# Point defects in crystals that contain indium, change in volume per atom, distance to the site's neighbours and density of states near the Fermi level

For each of 7 point defects in crystals that contain indium, the table gives change in volume per atom, distance to the site's neighbours and density of states near the Fermi level. These are r2SCAN results obtained with VASP.

| crystal | crystal structure | defect | change in volume (%) | mean distance to neighbours (Å) | DOS within 0.4 eV of the Fermi level (states/eV per atom) |
|---|---|---|---|---|---|
| InAuO2 | R-3m | 7.14% N | −0.3 | 2.1043 | 0.26 |
| InPd5P | P4/mmm | 25% As | 1.1 | 2.4836 | 0.21 |
| InAgSe2 | P3m1 | Cl-doped, cell of 36 atoms | 0.8 | 2.7685 | 0.14 |
| InAu3 | Pmmn | 25% Cd | −0.5 | 2.9556 | 0.30 |
| GaIn2Te3 | P-3m1 | 12.5% Sn | 0.7 | 3.1191 | 0.41 |
| GaIn2Te2Se | P3m1 | 12.5% Pb | 1.8 | 3.1667 | 0.37 |
| SrZrIn6 | P4/mmm | 4.17% Al | −0.9 | 3.2245 | 0.45 |

Distance to the site's neighbours and density of states near the Fermi level tend to rise together: where distance to the site's neighbours is larger, density of states near the Fermi level is mostly higher. Cl-doped InAgSe2 and InAuO2 with 7.14% N depart from this. The distance to the site's neighbours of Cl-doped InAgSe2 is larger (2.7685 Å against 2.1043 Å), but its density of states near the Fermi level is lower (0.14 states/eV per atom against 0.26 states/eV per atom).